The table below lists the band gap and lattice parameter a of 6 crystals of space group I-42m that contain selenium, all calculated with PBE in VASP 6.6.1.

```
crystal   band gap (eV)  a (Å)
Ga2NiSe4            0.0  5.443
Ag3AsSe4            0.0  6.045
GaAuSe2             0.0  7.258
Cu3AsSe4            0.0  5.638
Au3AsSe4            0.0  5.973
Rb3VSe4             1.3  7.300
```

Of all the crystals listed, Rb3VSe4 has the largest lattice parameter a and Ga2NiSe4 the smallest lattice parameter a: 7.300 Å and 5.443 Å, respectively. Going up in band gap, the lattice parameter a mostly goes up as well: a larger band gap tends to come with a larger lattice parameter a. The mean lattice parameter a is 5.885 Å among the 3 crystals that contain arsenic and 6.667 Å among the remaining ones. Band gaps from PBE usually fall short of the measured values.